Table of change in volume per atom, distance to the site's neighbours and density of states near the Fermi level, calculated with HSE06 in the unnamed plane-wave code, covering 11 bismuth-doped crystals.

| crystal | crystal structure | defect | change in volume (%) | mean distance to neighbours (Å) | DOS within 0.4 eV of the Fermi level (states/eV per atom) |
|---|---|---|---|---|---|
| Si2Ge9C | P3m1 | Bi-doped, cell of 36 atoms | 2.6 | 2.69 | 0.10 |
| ScInTe2 | R3m | Bi-doped, cell of 28 atoms | -0.4 | 3.03 | 0.11 |
| RuO2 | Pa-3 | Bi-doped, cell of 24 atoms | 6.1 | 2.22 | 0.30 |
| GeSn2Te4 | P-1 | Bi-doped, cell of 35 atoms | 0.9 | 3.12 | 0.31 |
| BaRuO3 | R-3m | Bi-doped, cell of 30 atoms | 5.6 | 2.16 | 0.33 |
| NbTe2 | C2/m | Bi-doped, cell of 27 atoms | -0.4 | 2.93 | 0.34 |
| Al | fcc | Bi-doped, cell of 36 atoms | 3.3 | 3.01 | 0.35 |
| PdTe | NiAs type | Bi-doped, cell of 32 atoms | 0.3 | 2.86 | 0.39 |
| MoN | WC type | Bi-doped, cell of 36 atoms | 4.0 | 2.40 | 0.41 |
| Ti5Sn3 | P6_3/mcm | Bi-doped, cell of 32 atoms | 0.5 | 2.95 | 0.53 |
| V | bcc | Bi-doped, cell of 32 atoms | 2.5 | 2.75 | 0.98 |

Matching distance to the site's neighbours does not mean matching change in volume per atom here. Bi-doped ScInTe2 (3.03 Å) has a change in volume per atom of -0.4 %, Bi-doped Al (3.01 Å) one of 3.3 %. In crystals whose distance to the site's neighbours is larger, the change in volume per atom is mostly smaller. Against the trend, Bi-doped GeSn2Te4 has a change in volume per atom of 0.9 %, larger than the -0.4 % of Bi-doped NbTe2, even though its distance to the site's neighbours of 3.12 Å is larger than the 2.93 Å of Bi-doped NbTe2. Split by whether they contain tellurium: 4 crystals do, with a mean change in volume per atom of 0.1 %, and the rest average 3.5 %.